## Results for the density and basal-plane product of resistivity and mean free path of crystals of two elements

We calculated the density and basal-plane product of resistivity and mean free path of 17 crystals of two elements with PBEsol, using the unnamed plane-wave code, and collected the results in the table below. The mean atomic mass was not a result of the calculations but followed from the chemical formula.

```
crystal  structure  mean atomic mass (u)  density (g/cm³)  basal-plane product of resistivity and mean free path (×10⁻¹⁶ Ω m²)
La2C          R-3m                    97            6.033                                                                14.68
AlAg      I4_1/amd                    67            6.891                                                                 8.11
IrW         P4/mmm                   188           21.213                                                                 7.33
Nb2B     CdI2 type                    66            7.581                                                                 8.46
VAl2        P6/mmm                    35            4.032                                                                12.07
Li3Al2        R-3m                    15            1.564                                                                15.48
SrAl4       I4/mmm                    39            2.984                                                                15.99
ZrAs           R3m                    83            6.946                                                                43.54
TaW         P4/mmm                   182           18.306                                                                 6.26
TiGa3       P4/mmm                    64            6.514                                                                 9.53
NbW2     CdI2 type                   154           15.759                                                                 7.84
InMo3       P4/mmm                   101           10.041                                                                13.30
VN           P-62m                    32            5.972                                                                17.08
VAs      NiAs type                    63            7.155                                                                17.68
Sc2C      I4_1/amd                    34            3.354                                                                23.23
Sc2Co       I4/mcm                    50            4.616                                                                11.17
InAg          P3m1                   111            9.081                                                                 9.26
```

The mean atomic mass tended to fall as the basal-plane product of resistivity and mean free path rose. One deviation concerned ZrAs and VAl2. Although ZrAs had the larger basal-plane product of resistivity and mean free path, with 43.54 ×10⁻¹⁶ Ω m² against 12.07 ×10⁻¹⁶ Ω m², its mean atomic mass (83 u) was higher than that of VAl2 (35 u). La2C and TiGa3 also departed from the trend. Although the basal-plane product of resistivity and mean free path of La2C (14.68 ×10⁻¹⁶ Ω m²) was larger than that of TiGa3 (9.53 ×10⁻¹⁶ Ω m²), the mean atomic mass of La2C was higher, at 97 u compared with 64 u.